The table below lists minimum direct gap and electron affinity for 6 films that contain potassium. All values were calculated with PBE in GPAW.

| crystal | crystal structure | film | minimum direct gap (eV) | electron affinity (eV) |
|---|---|---|---|---|
| Cs2KScCl6(110) | Fm-3m | 7.8 Å | 4.096 | 2.4 |
| KNaH2(001) | – | 11 Å, Na at the surface | 3.424 | 1.5 |
| KYC4(010) | C2/m | 7.7 Å | 2.672 | 3.0 |
| KMgSb(100) | P4/nmm | 19.4 Å | 1.041 | 2.6 |
| KIn2AgSe2(11-20) | P-3m1 | 4.1 Å | 1.020 | 3.4 |
| CsKTe3(110) | Cmc2_1 | 13.9 Å | 0.671 | 3.6 |

The minimum direct gap ranges from 0.671 eV for CsKTe3(110) to 4.096 eV for Cs2KScCl6(110). Crystals with a larger minimum direct gap mostly have a smaller electron affinity. An exception: Cs2KScCl6(110) has a larger minimum direct gap than KNaH2(001) (4.096 eV, 3.424 eV), but a larger electron affinity (2.4 eV, 1.5 eV).